This table gathers calculated values of the elastic constant C12, longitudinal speed of sound and transverse speed of sound for 12 crystals that contain titanium. All of them come from SevenNet-l3i5 calculations run in SevenNet 0.13.0.

```
crystal     structure  C12 (GPa)  longitudinal speed of sound (km/s)  transverse speed of sound (km/s)
BaSrTiSnO6        I-4       76.7                                 6.6                              3.66
Ba2TiWO6       P4/mmm      115.6                                 5.9                              3.13
LaTiBiO6         P312      118.9                                 5.3                              2.63
TiAl3N4         P-43m      124.8                                 8.5                              4.56
TiAl4C4         P-3m1      133.7                                 9.7                              5.74
Ti3NbCo8          R3m      139.4                                 5.8                              2.82
HfTiGaCuO6         R3      150.0                                 5.3                              2.26
Sc2TiAlO6      P4/mmm      161.3                                 8.6                              4.47
ZrHfTiGeO8        I-4      181.9                                 6.3                              2.48
TiCo6W          P-6m2      200.9                                 5.6                              2.66
Ti3VCN3          P4mm      204.8                                 9.4                              5.16
TiNbN2          P-6m2      231.3                                 8.1                              4.25
```

No clear connection between the elastic constant C12 and the longitudinal speed of sound can be seen in these results.